The following data cover 9 sheets that contain oxygen. For each crystal they give the electron affinity, ionisation energy and band gap, calculated with PBEsol in GPAW.

\begin{tabular}{lrrr}
\hline
crystal & electron affinity (eV) & ionisation energy (eV) & band gap (eV) \\
\hline
GeSiO3 & 1.6 & 5.90 & 4.322 \\
SnPHO3 & 1.8 & 5.85 & 4.056 \\
P2O3 & 2.5 & 6.36 & 3.899 \\
ZnTeO4 & 6.1 & 8.12 & 2.065 \\
ZnSeO4 & 6.2 & 7.97 & 1.748 \\
W3MoO8 & 5.1 & 6.42 & 1.282 \\
W2MoO6 & 5.5 & 6.62 & 1.159 \\
WTeO & 3.3 & 3.85 & 0.527 \\
MnH2O2 & 1.7 & 1.76 & 0.000 \\
\hline
\end{tabular}

- Across the table, the band gap is largest for GeSiO3 and smallest for MnH2O2. The two values are 4.322 eV and 0.000 eV.
- No systematic trend links the band gap to the ionisation energy in this set.
- Averaged over the 3 crystals that contain tungsten, the band gap is 0.989 eV. For the rest of the table the mean is 2.682 eV.